## Computed band gap and formation energy for crystals of space group R3m that contain oxygen

The table below lists the band gap and formation energy of 13 crystals of space group R3m that contain oxygen, calculated with PBEsol in GPAW 26.7.0.

```
crystal,band gap (eV),formation energy (eV/atom)
Ba3Mn2RhO9,0.0,-2.0951
CoPtSeO,0.0,-0.3226
InFeO3,0.0,-1.0664
FeSbO3,0.0,-1.1667
Ba3Mn2IrO9,0.0,-2.0963
YAgSO,0.8,-1.7625
SrTiO3,1.9,-3.2353
BaTiO3,2.2,-3.1868
MgTiO3,2.3,-2.7110
CaTiO3,2.3,-3.1700
Zr2SnPbO6,2.5,-2.5440
MgZr2PbO6,2.8,-2.6906
SrZr2PbO6,3.6,-2.9434
```

Averaged over the 3 crystals that contain zirconium, the band gap is 3.0 eV. The remaining crystals average 0.9 eV. Where the formation energy is higher, the band gap is usually smaller. Not every pair follows this. For MgZr2PbO6 and SrTiO3 the formation energy is -2.6906 eV/atom and -3.2353 eV/atom, and the band gap is 2.8 eV and 1.9 eV, so MgZr2PbO6 has the higher formation energy but the larger band gap.